## Calculated elastic constant C11, elastic constant C13, Debye temperature and shear modulus of crystals of space group R3m that contain sulfur

For 11 crystals of space group R3m that contain sulfur, I ran SevenNet-l3i5 calculations in SevenNet and collected the elastic constant C11, elastic constant C13, Debye temperature and shear modulus in the table below.

<table>
<tr><th>crystal</th><th>C11 (GPa)</th><th>C13 (GPa)</th><th>elastic Debye temperature (K)</th><th>shear modulus (GPa)</th></tr>
<tr><td>CdPbSeS</td><td>75.20</td><td>32.04</td><td>184.9</td><td>18.70</td></tr>
<tr><td>AlTlSeS</td><td>86.77</td><td>28.42</td><td>214.3</td><td>20.78</td></tr>
<tr><td>Hg7SeS6</td><td>69.43</td><td>35.56</td><td>151.2</td><td>13.33</td></tr>
<tr><td>CdSnSeS</td><td>79.58</td><td>39.10</td><td>204.5</td><td>18.34</td></tr>
<tr><td>Zn2Hg3Se2S3</td><td>75.47</td><td>36.62</td><td>180.1</td><td>16.04</td></tr>
<tr><td>Mg5Te4S</td><td>56.59</td><td>19.99</td><td>205.9</td><td>13.23</td></tr>
<tr><td>InTlSeS</td><td>66.60</td><td>30.16</td><td>180.0</td><td>17.50</td></tr>
<tr><td>MgGaInS4</td><td>85.39</td><td>51.59</td><td>260.1</td><td>17.07</td></tr>
<tr><td>MgZn3Se2S2</td><td>95.39</td><td>38.69</td><td>270.8</td><td>21.29</td></tr>
<tr><td>Hg5Te4S</td><td>54.83</td><td>21.93</td><td>129.5</td><td>11.75</td></tr>
<tr><td>Zn3Cd2Se2S3</td><td>81.09</td><td>38.90</td><td>229.7</td><td>18.29</td></tr>
</table>

There is a tendency for the shear modulus to be higher where the elastic constant C11 is higher. MgGaInS4 and CdPbSeS go against this: the elastic constant C11 of MgGaInS4 is higher (85.39 GPa against 75.20 GPa), yet its shear modulus is lower (17.07 GPa against 18.70 GPa). The extremes of the shear modulus are MgZn3Se2S2 at 21.29 GPa and Hg5Te4S at 11.75 GPa. For the 3 crystals that contain mercury, the mean shear modulus comes to 13.71 GPa, compared with 18.15 GPa for all other entries.